**Calculated mean nearest-neighbour distance, density of states near the Fermi level and formation energy for crystals that contain silver**

The table below gives the mean nearest-neighbour distance, density of states near the Fermi level and formation energy of 6 crystals that contain silver, as calculated with PBEsol in VASP.

\begin{tabular}{lrrrr}
\hline
crystal & structure & mean nearest-neighbour distance (Å) & DOS within 0.2 eV of the Fermi level (states/eV per atom) & formation energy (eV/atom) \\
\hline
Rb2AgPdF6 & Fm-3m & 2.277 & 0.37 & -1.9040 \\
Li2TaAgO4 & P-6m2 & 1.996 & 0.19 & -1.6567 \\
NiCu4AgSn2 & Amm2 & 2.631 & 0.38 & -0.0111 \\
In6AgHg & P-6m2 & 3.191 & 0.40 & 0.0371 \\
AgAuSb3 & C2 & 2.772 & 0.43 & 0.0697 \\
NbAg & R-3m & 2.810 & 0.85 & 0.2600 \\
\hline
\end{tabular}

The highest density of states near the Fermi level in the table is found for NbAg (0.85 states/eV per atom), and the lowest for Li2TaAgO4 (0.19 states/eV per atom). A tendency can be seen for the formation energy to be higher where the density of states near the Fermi level is higher. Against this tendency, Rb2AgPdF6 has a higher density of states near the Fermi level than Li2TaAgO4 (0.37 states/eV per atom against 0.19 states/eV per atom) and still a lower formation energy (-1.9040 eV/atom against -1.6567 eV/atom).